Crystals that contain niobium, minimum optical phonon frequency, bulk modulus, elastic constant C11 and elastic constant C44

For 10 crystals that contain niobium I ran PET-OMat-S calculations in UPET to get the minimum optical phonon frequency, bulk modulus, elastic constant C11 and elastic constant C44. The values are in the table.

| crystal | min. optical phonon at Γ (cm⁻¹) | bulk modulus (GPa) | C11 (GPa) | C44 (GPa) |
|---|---|---|---|---|
| NbCrW2N4 (P3m1) | 43.14 | 305.07 | 535.5 | 151.3 |
| HfNb4C5 (R-3m) | 92.03 | 270.45 | 476.4 | 188.0 |
| HfNb3N4 (R-3m) | -30.66 | 269.62 | 393.4 | 160.5 |
| ZrHf4NbN6 (P3m1) | 69.47 | 253.27 | 422.9 | 173.4 |
| ZrNbCN (P3m1) | 158.95 | 244.29 | 446.4 | 90.5 |
| NbRu3Si2 (P4/mmm) | 48.11 | 235.02 | 386.0 | 79.4 |
| TiNb3Al2Rh6 (P-3m1) | 30.28 | 190.32 | 246.8 | 5.0 |
| Nb2SiC (R-3m) | 163.01 | 178.87 | 250.6 | 26.3 |
| Nb6AlPt (P-4m2) | 68.62 | 166.09 | 284.1 | 52.4 |
| Nb15In (Pm-3m) | 88.09 | 159.42 | 218.5 | 9.9 |

As a rough rule, a higher elastic constant C11 comes with a higher bulk modulus in these crystals. ZrNbCN and HfNb3N4 do not fit the trend: elastic constant C11 446.4 GPa against 393.4 GPa, yet bulk modulus 244.29 GPa against 269.62 GPa, so the bulk modulus of ZrNbCN is lower. Nb6AlPt and TiNb3Al2Rh6 likewise do not fit. I get a higher elastic constant C11 for Nb6AlPt (284.1 GPa) than for TiNb3Al2Rh6 (246.8 GPa), and still the bulk modulus of Nb6AlPt (166.09 GPa) is lower than that of TiNb3Al2Rh6 (190.32 GPa). The bulk modulus of NbCrW2N4, 305.07 GPa, is the highest bulk modulus here, while that of Nb15In, 159.42 GPa, is the lowest bulk modulus. Mean bulk modulus: 268.06 GPa over the 4 crystals that contain nitrogen, 200.03 GPa over all others.

Reading the phonon table, keep in mind that I give imaginary frequencies with a minus sign. Each of these means the structure is not stable in the form I computed.